# Data set: volume per atom and isotopically pure lattice thermal conductivity at 300 K of crystals that contain gallium

Here we report the volume per atom and isotopically pure lattice thermal conductivity at 300 K for 9 crystals that contain gallium, all calculated with r2SCAN using the unnamed plane-wave code.

```
crystal,volume per atom (Å³),"lattice thermal conductivity at 300 K, single isotopes (W/(m K))"
Ga2In4Sb3As3 (P3m1),29.836,10.0
Al5GaSb6 (P3m1),29.368,42.8
Ga2InSb2P (P3m1),27.926,8.7
Ga2Se2S (Imm2),24.313,10.5
GaAlAs2 (P3m1),22.827,37.3
Ga4In3P7 (R3m),22.577,36.6
Ga3In2P5 (R3m),22.416,31.5
Al5GaP6 (P3m1),20.510,55.9
Al4GaN5 (I-4),10.611,107.3
```

Al4GaN5 shows the smallest volume per atom (10.611 Å³), while Ga2In4Sb3As3 shows the largest (29.836 Å³). The data show a tendency for the volume per atom to fall as the isotopically pure lattice thermal conductivity at 300 K rises, so crystals with a higher isotopically pure lattice thermal conductivity at 300 K mostly show a smaller volume per atom. Al5GaSb6 breaks the pattern relative to Ga3In2P5. Its isotopically pure lattice thermal conductivity at 300 K is higher (42.8 W/(m K) against 31.5 W/(m K)), while its volume per atom is larger (29.368 Å³ against 22.416 Å³). For the 3 crystals that contain antimony, the volume per atom averages 29.043 Å³, compared with 20.542 Å³ for the rest.